The 6 crystals of three elements in this table are compared by c/a ratio, volume per atom and band gap. The calculations used PBEsol and were run in the unnamed plane-wave code. The mean atomic mass follows from the formula of each crystal and therefore does not depend on the calculations.

\begin{tabular}{lrrrr}
\hline
crystal & c/a & mean atomic mass (u) & volume per atom (Å³) & band gap (eV) \\
\hline
LiNbO2 (P6\_3/mmc) & 3.593 & 33.0 & 9.41 & 1.66 \\
TiZnO3 (R3c) & 2.705 & 32.2 & 10.18 & 2.89 \\
V2AsC (P6\_3/mmc) & 3.680 & 47.2 & 11.52 & 0.00 \\
SnTeO3 (R3c) & 2.109 & 58.9 & 15.62 & 2.18 \\
SrGeO3 (P-62m) & 0.828 & 41.6 & 15.74 & 3.01 \\
TlInTe2 (I4/mcm) & 0.849 & 143.6 & 31.48 & 0.27 \\
\hline
\end{tabular}

Of the crystals listed, V2AsC has the largest c/a ratio, 3.680, and SrGeO3 has the smallest, 0.828. Sorted by volume per atom, the crystals fall roughly into the reverse order by c/a ratio. A larger volume per atom usually comes with a smaller c/a ratio. The tendency does not hold for V2AsC and LiNbO2. The volume per atom of V2AsC, 11.52 Å³, is larger than that of LiNbO2, 9.41 Å³, but its c/a ratio, 3.680, is larger than the 3.593 of LiNbO2. Compare SnTeO3 and SrGeO3. Their volumes per atom, 15.62 Å³ and 15.74 Å³, are close, while their c/a ratios, 2.109 and 0.828, differ markedly.